This table gives density, formation energy and volume per atom for 8 crystals of space group Cmmm that contain tungsten. The values are not measured. They were calculated with MACE-MPA-0, using MACE 0.3.16. Unlike the other columns, the mean atomic mass is fixed by the formula and needs no calculation.

\begin{tabular}{lrrrr}
\hline
crystal & density (g/cm³) & mean atomic mass (u) & formation energy (eV/atom) & volume per atom (Å³) \\
\hline
AgW3 & 16.78 & 165 & 0.326 & 16.316 \\
HfW & 16.30 & 181 & 0.147 & 18.457 \\
ReW & 19.96 & 185 & 0.130 & 15.394 \\
MnW & 14.18 & 119 & 0.102 & 13.982 \\
Co5W2Mo & 12.75 & 95 & 0.067 & 12.343 \\
W3Mo & 16.87 & 162 & -0.003 & 15.932 \\
TiW3 & 15.46 & 150 & -0.035 & 16.099 \\
VWSi4 & 7.30 & 58 & -0.403 & 13.162 \\
\hline
\end{tabular}

The mean atomic mass and the formation energy tend to rise together: a higher mean atomic mass usually goes with a higher formation energy. Compare ReW and AgW3. ReW has the higher mean atomic mass, 185 u against 165 u. Its formation energy, however, is lower: 0.130 eV/atom against 0.326 eV/atom. AgW3 and W3Mo have nearly the same mean atomic mass (165 u and 162 u), but clearly different formation energies (0.326 eV/atom and -0.003 eV/atom).